**Summary of shear modulus, maximum zone-centre phonon frequency without LO shift and elastic constant C13 for crystals of space group P6_3/mmc**

Listed below are 7 crystals of space group P6_3/mmc together with their shear modulus, maximum zone-centre phonon frequency without LO shift and elastic constant C13. These values were obtained from optB88-vdW calculations in CP2K.

| crystal | shear modulus (GPa) | max. phonon at Γ, no LO shift (cm⁻¹) | C13 (GPa) |
|---|---|---|---|
| GaP | 19.0 | 430 | 2.35 |
| LiTaSe2 | 50.2 | 412 | 37.58 |
| LiTaTe2 | 35.1 | 349 | 32.87 |
| Ge | 40.8 | 263 | 21.98 |
| InSe | 12.9 | 215 | 12.35 |
| BP | 47.3 | 965 | 0.01 |
| ReTe2 | 12.9 | 214 | 11.19 |

A tendency is apparent: where the shear modulus is higher, the maximum zone-centre phonon frequency without LO shift is usually higher as well. The tendency is not followed by Ge and GaP. Here Ge has the higher shear modulus, 40.8 GPa compared with 19.0 GPa, while its maximum zone-centre phonon frequency without LO shift of 263 cm⁻¹ is lower than the value of 430 cm⁻¹ for GaP. The highest maximum zone-centre phonon frequency without LO shift in the table belongs to BP (965 cm⁻¹). The lowest belongs to ReTe2 (214 cm⁻¹).